# Crystals with the bcc structure: lattice parameter a and density

For 10 crystals with the bcc structure, we collect here the lattice parameter a and density as obtained from PBE+D3(BJ) calculations carried out in VASP.

```
crystal  a (Å)  density (g/cm³)
Se       3.392              6.7
Cu       2.835              9.3
Ga       3.317              6.3
Na       4.079              1.1
Os       3.072             21.8
Ca       4.310              1.7
Nb       3.265              8.9
Ru       3.028             12.1
Au       3.256             18.9
Fe       2.806              8.4
```

- The largest lattice parameter a in the table belongs to Ca (4.310 Å), and the smallest to Fe (2.806 Å).
- Crystals with a higher density tend to have a smaller lattice parameter a.
- Not every pair follows this pattern. Although Au has a higher density than Fe, 18.9 g/cm³ versus 8.4 g/cm³, its lattice parameter a of 3.256 Å is larger than that of Fe, which is 2.806 Å.
- Os and Cu form one more exception. The density is higher for Os (21.8 g/cm³) than for Cu (9.3 g/cm³), whereas the lattice parameter a of Os is larger, with 3.072 Å against 2.835 Å for Cu.